I ran revTPSS calculations in VASP for 13 crystals that contain iron. The table gives the resulting volume per atom, maximum atomic spin moment and density of states near the Fermi level for each of them.

| crystal | volume per atom (Å³) | max. spin moment of an atom (μB) | DOS within 0.2 eV of the Fermi level (states/eV per atom) |
|---|---|---|---|
| Fe2CoSi (F-43m) | 10.6 | 2.63 | 0.342 |
| Fe3As (Pm-3n) | 11.8 | 2.41 | 0.625 |
| Fe3Si (Cu3Au type) | 11.0 | 2.11 | 0.635 |
| MnFeNiPd (P4mm) | 12.6 | 3.62 | 0.635 |
| Fe3Ge (Cu3Au type) | 11.5 | 2.16 | 0.636 |
| Fe3Co2Pt (P4/mmm) | 11.9 | 2.87 | 0.676 |
| Fe3Sn (Cu3Au type) | 13.3 | 2.38 | 0.690 |
| Fe3PdN (Pm-3m) | 11.2 | 2.61 | 0.739 |
| Fe3RhN (Pm-3m) | 11.0 | 2.61 | 0.786 |
| FeNi (R-3m) | 10.9 | 2.54 | 0.844 |
| FePd (WC type) | 13.3 | 2.87 | 0.917 |
| MnFe (CsCl type) | 10.7 | 1.56 | 1.094 |
| FeNi (CsCl type) | 11.1 | 2.79 | 1.397 |

Volume per atom does not follow density of states near the Fermi level here in any way I can make out. I split the table into the 3 crystals that contain nickel and the remaining ones. Their mean densities of states near the Fermi level are 0.959 states/eV per atom and 0.714 states/eV per atom.

Moving one element down its group gives Fe3Si 0.635 states/eV per atom, Fe3Ge 0.636 states/eV per atom, Fe3Sn 0.690 states/eV per atom. The density of states near the Fermi level increases throughout. The density of states near the Fermi level ranges from 0.342 states/eV per atom for Fe2CoSi up to 1.397 states/eV per atom for FeNi (CsCl type).